# Calculated density and volume per atom of crystals that contain sodium

Calculations with SevenNet-0, run in SevenNet 0.13.0, provide the density and volume per atom of the 10 crystals that contain sodium below.

```
crystal        structure  density (g/cm³)  volume per atom (Å³)
NaLaSn2O6          I-42m            6.180                 13.31
BaNaTiBiO6         F-43m            6.144                 13.87
NaLaSn2O6           Amm2            6.021                 13.66
NaCoO2              R-3m            4.926                  9.60
NaCo5O3F5             Cm            4.488                 12.18
NaLiI6O16            P-4            4.372                 16.58
NaMnAsO4            Pnma            3.839                 13.40
NaBr           rock salt            3.113                 27.44
RbNaHI              P4mm            2.775                 35.36
KNaSe       half-Heusler            2.346                 33.28
```

The volume per atom and the density mostly run in opposite directions: a larger volume per atom usually comes with a lower density. BaNaTiBiO6 runs against this trend. Its volume per atom is larger than that of NaCo5O3F5 (13.87 Å³ against 12.18 Å³), yet its density is higher (6.144 g/cm³ against 4.488 g/cm³). NaCo5O3F5 packs its atoms more closely, yet BaNaTiBiO6 has the higher density. The reason is the heavier atoms of BaNaTiBiO6, with a mean atomic mass of 51.3 u compared with 32.9 u. The table places RbNaHI at the top in volume per atom with 35.36 Å³ and NaCoO2 at the bottom with 9.60 Å³. A similar volume per atom does not mean a similar density: NaLaSn2O6 (Amm2) has 13.66 Å³ and 6.021 g/cm³, NaMnAsO4 has 13.40 Å³ and 3.839 g/cm³. A mean volume per atom of 13.23 Å³ holds for the 7 crystals that contain oxygen, against 32.03 Å³ for the rest.